I ran PBE+D3(BJ) calculations in Quantum ESPRESSO on 17 crystals of three elements, and the table below collects their band gaps. The geometries come from an earlier relaxation with PBE. Mean atomic masses come from the chemical formulas and are not part of the computed results.

| crystal | structure | mean atomic mass (u) | band gap (eV) |
|---|---|---|---|
| Cu3AuCl4 | I4/mmm | 66 | 0.00 |
| SnCO4 | Cc | 32 | 1.71 |
| CdZnS2 | R3m | 60 | 1.24 |
| Mg5Zn3Se8 | R3m | 59 | 0.00 |
| Mg2SnO4 | Pbam | 33 | 2.75 |
| ZnSeO4 | Cmcm | 35 | 1.90 |
| Cu2SeO | P-4m2 | 56 | 0.00 |
| Li4AgCl5 | R-3m | 31 | 3.20 |
| CaSiGe | R3m | 47 | 0.00 |
| Hg5Se2S3 | R3m | 126 | 0.00 |
| MgZn2O3 | Cm | 34 | 1.44 |
| GaSbP2 | P3m1 | 63 | 0.00 |
| ZnCdSe2 | Pmc2_1 | 84 | 0.72 |
| SnSiO4 | Cc | 35 | 2.84 |
| Ca3PbF8 | Cmmm | 40 | 5.13 |
| ZnCd3O4 | Pm-3m | 58 | 0.00 |
| Li3PO4 | Pnma | 14 | 5.86 |

On the whole, a higher mean atomic mass mostly comes with a smaller band gap here. Compare Ca3PbF8 with SnCO4: Ca3PbF8 has the higher mean atomic mass (40 u versus 32 u), but a band gap (5.13 eV) that is larger than that of SnCO4 (1.71 eV).